**Band gap and ionisation energy of sheets that contain antimony**

For 7 sheets that contain antimony, the table gives the band gap and ionisation energy as calculated with LDA in VASP. The calculations start from structures relaxed with r2SCAN+D3(BJ).

\begin{tabular}{lrrr}
\hline
crystal & form & band gap (eV) & ionisation energy (eV) \\
\hline
BiSbTe3 & 2 layers & 0.46 & 5.2 \\
SbPO4 & 2 layers & 4.09 & 6.7 \\
YSbI6 & 2 layers & 2.59 & 6.4 \\
SiSbTe3 & 4 layers & 0.52 & 4.9 \\
Bi3SbTe6 & 2 layers & 0.54 & 5.3 \\
BiSbI6 & 3 layers & 1.94 & 6.3 \\
Bi4Sb2Te9 & 2 layers & 0.47 & 5.2 \\
\hline
\end{tabular}

SbPO4 has the highest ionisation energy in the table (6.7 eV), and SiSbTe3 has the lowest ionisation energy (4.9 eV). In most cases, the crystal with the larger band gap also has the higher ionisation energy. Compared with BiSbTe3, SiSbTe3 has a larger band gap (0.52 eV against 0.46 eV) but a lower ionisation energy (4.9 eV against 5.2 eV), contrary to the trend. The 4 crystals that contain tellurium have a mean ionisation energy of 5.2 eV, and the others one of 6.5 eV.